Crystals that contain molybdenum: maximum zone-centre phonon frequency without LO shift, density and minimum optical phonon frequency

For 16 crystals that contain molybdenum, the maximum zone-centre phonon frequency without LO shift, density and minimum optical phonon frequency were calculated with SevenNet-l3i5 using SevenNet, and the results are given below.

| crystal | max. phonon at Γ, no LO shift (cm⁻¹) | density (g/cm³) | min. optical phonon at Γ (cm⁻¹) |
|---|---|---|---|
| Cr2MoO9 (Cmmm) | 731 | 3.366 | -497.37 |
| Ca2TiMoO6 (Fm-3m) | 814 | 4.276 | -215.95 |
| VMo2Si6 (Fmmm) | 449 | 5.674 | 81.24 |
| Al3Mo2 (Fmmm) | 357 | 5.704 | -104.56 |
| TiMoCN (R3m) | 731 | 6.905 | 96.08 |
| ZrMoCN (P3m1) | 540 | 7.462 | 96.77 |
| LaMoSb3 (Pbcm) | 200 | 7.629 | 28.50 |
| ZrMoN2 (P-3m1) | 408 | 7.828 | 83.21 |
| VMo2N3 (R32) | 522 | 8.093 | 61.26 |
| NbMo3N4 (Pm-3m) | 245 | 8.663 | -277.55 |
| W2MoSi4Ge2 (Imm2) | 430 | 9.332 | 106.18 |
| NbMo3 (P2/m) | 231 | 9.624 | 120.03 |
| Nb3AlPtMo3 (R3) | 309 | 9.857 | 95.93 |
| HfVMo2 (P2/m) | 237 | 10.521 | 96.09 |
| TiCoAuMo (P4mm) | 265 | 11.025 | 95.31 |
| WMo2 (Fmmm) | 219 | 12.988 | 78.63 |

At 12.988 g/cm³, WMo2 showed the highest density of the table. Cr2MoO9 showed the lowest density, at 3.366 g/cm³. As a tendency, the density was lower for crystals with a higher maximum zone-centre phonon frequency without LO shift.

Against this tendency, the density of Nb3AlPtMo3 (9.857 g/cm³) was higher than that of LaMoSb3 (7.629 g/cm³), even though its maximum zone-centre phonon frequency without LO shift was higher (309 cm⁻¹ against 200 cm⁻¹). VMo2N3 also departed from the tendency when compared with Al3Mo2. Its maximum zone-centre phonon frequency without LO shift was higher (522 cm⁻¹ against 357 cm⁻¹), but its density was higher (8.093 g/cm³ against 5.704 g/cm³). Imaginary phonon frequencies were listed in the table as negative numbers. Where such a value appeared, the structure was taken to be unstable in this form.